# Crystals that contain nickel: bulk modulus, Debye temperature and longitudinal speed of sound

The values of bulk modulus, Debye temperature and longitudinal speed of sound in the table come from PET-OMat-S calculations in UPET on 9 crystals that contain nickel.

```
crystal	structure	bulk modulus (GPa)	elastic Debye temperature (K)	longitudinal speed of sound (km/s)
Co7Ni	Fm-3m	170.36	491	5.8
Mn2NiCu	R3m	167.36	480	5.7
Ni3PdRu4Si4	Pm	211.45	430	6.0
CoNi2Mo2Si4	P3m1	171.36	401	6.2
Ni2PtRu	R-3m	227.67	398	5.3
Fe4Co5NiRu2	I4/mmm	168.84	390	5.3
Co2NiAg	P4mm	148.34	359	4.9
Fe3Ni4Pd2Pt3	Pmm2	80.00	353	3.9
Fe2NiCu4Pt	Amm2	158.33	332	4.7
```

The Debye temperature reaches its maximum for Co7Ni (491 K) and its minimum for Fe2NiCu4Pt (332 K). Crystals with a higher Debye temperature mostly have a higher longitudinal speed of sound as well. One exception involves Co7Ni and CoNi2Mo2Si4. The Debye temperature of Co7Ni is higher (491 K against 401 K), but its longitudinal speed of sound is lower (5.8 km/s against 6.2 km/s).